Calculated longitudinal speed of sound, elastic constant C44, Poisson's ratio and elastic constant C33 of crystals of space group I4_1md

You'll find 17 crystals of space group I4_1md listed below together with their longitudinal speed of sound, elastic constant C44, Poisson's ratio and elastic constant C33, each calculated with PET-OMat-S using UPET 0.3.1.

| crystal | longitudinal speed of sound (km/s) | C44 (GPa) | Poisson's ratio | C33 (GPa) |
|---|---|---|---|---|
| TiMoC | 6.3 | 50.55 | 0.3771 | 257 |
| MoSnO4 | 6.8 | 54.90 | 0.3305 | 387 |
| NbVO4 | 7.7 | 61.40 | 0.3249 | 346 |
| TiNbO4 | 7.9 | 88.92 | 0.3211 | 344 |
| TaNbO4 | 7.0 | 87.18 | 0.3084 | 331 |
| HfVO4 | 7.0 | 106.10 | 0.2980 | 366 |
| ScTaO4 | 6.9 | 93.33 | 0.2967 | 402 |
| WP | 5.5 | 97.85 | 0.2953 | 324 |
| MoP | 7.1 | 102.05 | 0.2728 | 312 |
| NbAs | 5.9 | 92.92 | 0.2723 | 213 |
| TaAs | 5.0 | 98.68 | 0.2720 | 242 |
| VGeO4 | 8.5 | 124.82 | 0.2720 | 424 |
| WMoC | 6.1 | 146.27 | 0.2530 | 376 |
| NbP | 7.1 | 110.14 | 0.2521 | 250 |
| HfNbCN | 6.6 | 122.73 | 0.2496 | 473 |
| ZrNbCN | 8.0 | 128.48 | 0.2469 | 476 |
| TiNbCN | 8.7 | 142.74 | 0.2462 | 480 |

There is a general tendency for the Poisson's ratio to be lower where the elastic constant C44 is higher. HfVO4 has a higher elastic constant C44 than NbAs (106.10 GPa against 92.92 GPa), but its Poisson's ratio, 0.2980, is higher than that of NbAs, 0.2723.

TiMoC has the highest Poisson's ratio in the table, at 0.3771, and TiNbCN the lowest, at 0.2462. If you take the 3 crystals that contain nitrogen, their mean Poisson's ratio comes to 0.2476, against 0.2962 for the remainder.

Calculations of this kind can't tell us whether all of these crystals can actually be made, and some of them exist only on paper.